The table lists 15 films that contain gallium with their mean nearest-neighbour distance and band gap. All values were calculated with PBE in CP2K.

| crystal | crystal structure | film | mean nearest-neighbour distance (Å) | band gap (eV) |
|---|---|---|---|---|
| Ga4Si3Ge3Sn2(010) | – | 8 Å, Ga at the surface | 2.5876 | 0.0 |
| AlGa2InO6(100) | – | 12 Å, In at the surface | 1.8845 | 2.2 |
| Li2Y3Ga4(11-20) | – | 13 Å, Li at the surface | 2.6974 | 0.0 |
| GaCuSe2(110) | I-42d | 5.9 Å | 2.4037 | 0.7 |
| GaCu6Sn(0001) | – | 8 Å, Ga at the surface | 2.6680 | 0.0 |
| NbGaO4(100) | Cmmm | 13.1 Å | 1.8933 | 1.1 |
| GaAlAs2(110) | P4/mmm | 5.4 Å | 2.5667 | 0.0 |
| Al7Ga2Pt6(10-10) | – | 11 Å, Ga at the surface | 2.4868 | 0.0 |
| AlGaAu(111) | – | 7 Å, Al at the surface | 2.6255 | 0.0 |
| Y3Ga4Pb2(11-20) | – | 13 Å, Pb at the surface | 2.7658 | 0.0 |
| ZrGa3(100) | I4/mmm | 3.9 Å | 2.6689 | 0.0 |
| LaGaGe(11-20) | – | 8 Å, Ge at the surface | 2.7617 | 0.0 |
| LaGaCu(11-20) | – | 8 Å, Cu at the surface | 2.6812 | 0.0 |
| LaGa2Bi3(001) | – | 10 Å, Ga at the surface | 3.1707 | 0.0 |
| LiGaNi2P2(100) | – | 8 Å, Ga at the surface | 2.3643 | 0.0 |

Crystals with a larger mean nearest-neighbour distance tend to have a smaller band gap. The rule is not strict. Not every pair follows this. GaCuSe2(110) has a mean nearest-neighbour distance of 2.4037 Å, and LiGaNi2P2(100) one of 2.3643 Å. The band gap of GaCuSe2(110) is larger, however, at 0.7 eV compared with 0.0 eV. The crystals AlGa2InO6(100) and NbGaO4(100) have almost equal mean nearest-neighbour distance (1.8845 Å and 1.8933 Å). Yet their band gap is clearly different (2.2 eV and 1.1 eV). Of all entries, LaGa2Bi3(001) has the largest mean nearest-neighbour distance (3.1707 Å). At the other end stands AlGa2InO6(100), with 1.8845 Å.